Calculated formation energies for crystals that contain carbon

Let's look at 18 crystals that contain carbon. We use VASP 6.6.1 with RPA@r2SCAN to calculate their formation energies, and the table sums them up. We take the crystal structures as relaxed beforehand with r2SCAN, and compute everything here on top of them. Unlike the other columns, the mean atomic mass follows from the formula rather than from the calculations.

```
crystal,formation energy (eV/atom),mean atomic mass (u)
Hf4C3O (R-3m),-1.47,95.75
Ta2VC3 (P-3m1),-0.64,74.81
TiWSiC (R3m),-0.32,67.95
V2W2B3C (Cm),-0.40,64.25
TiTaCN (Pmm2),-0.72,63.71
Nb2CN (Imm2),-0.75,52.96
NbVC2 (R-3m),-0.54,41.97
YScCO (P6_3mc),-2.02,40.47
V4C3O (R-3m),-0.86,31.98
CuCSN (P6_3mc),0.14,30.41
LiGaC (half-Heusler),0.01,29.56
MoSi3C4 (P3m1),0.00,28.53
TiSiC2 (P-4m2),-0.06,24.99
Al4C3 (R-3m),-0.30,20.57
SiC (rock salt),0.47,20.05
SiC (P6_3mc),-0.34,20.05
SiC (P4_2/mnm),-0.25,20.05
Mg2C3 (C2/m),0.08,16.93
```

The table shows a clear tendency. Crystals whose formation energy is higher mostly have a mean atomic mass that is lower. Not every pair follows it. TiWSiC has a formation energy of -0.32 eV/atom and V4C3O one of -0.86 eV/atom, but the mean atomic mass of TiWSiC is 67.95 u, which is higher than the 31.98 u of V4C3O. The 3 crystals that contain oxygen have a mean formation energy of -1.45 eV/atom, and the others have one of -0.24 eV/atom.